For this table we took 12 crystals that contain zinc and ran PBEsol+D3(BJ) calculations in GPAW to get their minimum direct gaps. All the crystal structures had been relaxed beforehand with PBEsol, and those were the structures the calculations used. The mean atomic mass column came from the formulas, not from the calculations.

```
crystal           minimum direct gap (eV)  mean atomic mass (u)
KLiZnS2 (I-4m2)                      2.53                    35
ZnGa2S4 (I-4)                        2.37                    48
ZnGeO3 (R-3)                         2.45                    37
ZnF2 (rutile)                        3.37                    34
ZnCdSe2 (P3m1)                       0.64                    84
ZnCdSeS (Pmc2_1)                     0.94                    72
MgZnO2 (C2/m)                        2.38                    30
MgZn2CdTe4 (Cm)                      1.18                    97
MgZnTe2 (R3m)                        1.32                    86
Zn3CdSeS3 (R3m)                      1.44                    60
MgZnTe2 (P3m1)                       1.27                    86
Zn5TeSe4 (Imm2)                      0.89                    77
```

There was a rough trend the other way round: a larger minimum direct gap tended to come with a lower mean atomic mass. MgZn2CdTe4 and ZnCdSe2 were among the cases that broke the trend. With 1.18 eV, MgZn2CdTe4 had a minimum direct gap that was larger than the 0.64 eV of ZnCdSe2, and still its mean atomic mass of 97 u was higher than the 84 u of ZnCdSe2.

Another case like that was MgZnTe2 (R3m) versus ZnCdSeS. The minimum direct gap of MgZnTe2 (R3m) came out at 1.32 eV and that of ZnCdSeS at 0.94 eV, so MgZnTe2 (R3m) was ahead there, but the mean atomic mass of MgZnTe2 (R3m) was higher at 86 u, compared with 72 u for ZnCdSeS. Looking down the minimum direct gap column, ZnF2 came out on top with 3.37 eV, while ZnCdSe2 was at the other end with 0.64 eV. Among the 4 crystals that contain selenium, the average minimum direct gap was 0.98 eV, against 2.11 eV among all the others.